## Computed lattice parameter b and density of states near the Fermi level of crystals of space group Pmm2 that contain copper

For 6 crystals of space group Pmm2 that contain copper, the lattice parameter b and density of states near the Fermi level given below were computed with GPAW at the r2SCAN level.

| crystal | b (Å) | DOS within 0.2 eV of the Fermi level (states/eV per atom) |
|---|---|---|
| TiAlCoCu | 3.86 | 0.708 |
| InCu6Bi | 5.53 | 0.264 |
| TiTaCu6 | 5.51 | 0.447 |
| TiCu6Mo | 5.59 | 0.388 |
| NiCuAgSn | 5.41 | 0.388 |
| CuRu3 | 4.22 | 1.186 |

The highest density of states near the Fermi level in the table, 1.186 states/eV per atom, belongs to CuRu3, and the lowest, 0.264 states/eV per atom, to InCu6Bi. The data indicate an inverse tendency: where the lattice parameter b is larger, the density of states near the Fermi level is mostly lower. One departure from the trend concerns TiTaCu6 and NiCuAgSn: the lattice parameter b of TiTaCu6 is larger (5.51 Å versus 5.41 Å), yet its density of states near the Fermi level (0.447 states/eV per atom) is higher than that of NiCuAgSn (0.388 states/eV per atom).